Change in volume per atom and distance to the site's neighbours for a set of point defects in crystals that contain iodine

Listed here are the change in volume per atom and distance to the site's neighbours of 10 point defects in crystals that contain iodine. All values were obtained from SevenNet-l3i5 calculations run in SevenNet.

| crystal | crystal structure | defect | change in volume (%) | mean distance to neighbours (Å) |
|---|---|---|---|---|
| Cs2PtI6 | Fm-3m | 25% Ba | -5.031 | 3.953 |
| ThPbI5Br | Cc | Ta-doped, cell of 32 atoms | -2.849 | 2.769 |
| Ba2AgIO6 | Fm-3m | Cl-doped, cell of 40 atoms | -2.813 | 2.165 |
| CuI | zinc blende | S-doped, cell of 32 atoms | -2.003 | 2.212 |
| SrZrPI | R3m | Na-doped, cell of 28 atoms | -1.242 | 2.895 |
| BaLi4Se2I2 | P4/mmm | 12.5% Cl | -0.678 | 2.593 |
| KI | rock salt | Se-doped, cell of 32 atoms | -0.440 | 3.272 |
| NaCa2TlI6 | Amm2 | Te-doped, cell of 30 atoms | 0.996 | 3.114 |
| BaSrI2F2 | P2_1/m | O-doped, cell of 24 atoms | 3.204 | 2.596 |
| PbICl | Pnma | Te-doped, cell of 24 atoms | 5.163 | 3.042 |

The largest change in volume per atom in the table is found for Te-doped PbICl (5.163 %), and the smallest change in volume per atom for Cs2PtI6 with 25% Ba (-5.031 %). In this set of crystals, change in volume per atom and distance to the site's neighbours do not appear to be related in any clear way.